### Crystals of space group P-6m2 that contain nitrogen: formation energy, mean nearest-neighbour distance and density

For 10 crystals of space group P-6m2 that contain nitrogen, the formation energy, mean nearest-neighbour distance and density given below were calculated with PET-OMAD-S using UPET.

```
crystal    formation energy (eV/atom)  mean nearest-neighbour distance (Å)  density (g/cm³)
Sc2CuGeN4                       -0.62                                 2.01            4.875
InAlN2                          -0.41                                 2.06            5.612
MgMoN2                          -0.61                                 2.11            6.220
GaInN2                          -0.01                                 2.07            6.731
TiNb2N3                         -1.46                                 2.18            7.417
HfTiN2                          -1.86                                 2.17           10.210
TaNb2N3                         -1.35                                 2.21           10.614
ZrTaN2                          -1.65                                 2.21           11.311
TaWMoN3                         -0.73                                 2.17           13.616
HfTaN2                          -1.61                                 2.20           14.821
```

The density broadly follows the mean nearest-neighbour distance: crystals whose mean nearest-neighbour distance is larger mostly have a higher density. Although the mean nearest-neighbour distance of TaNb2N3 is larger than that of TaWMoN3 (2.21 Å against 2.17 Å), its density is lower (10.614 g/cm³ against 13.616 g/cm³).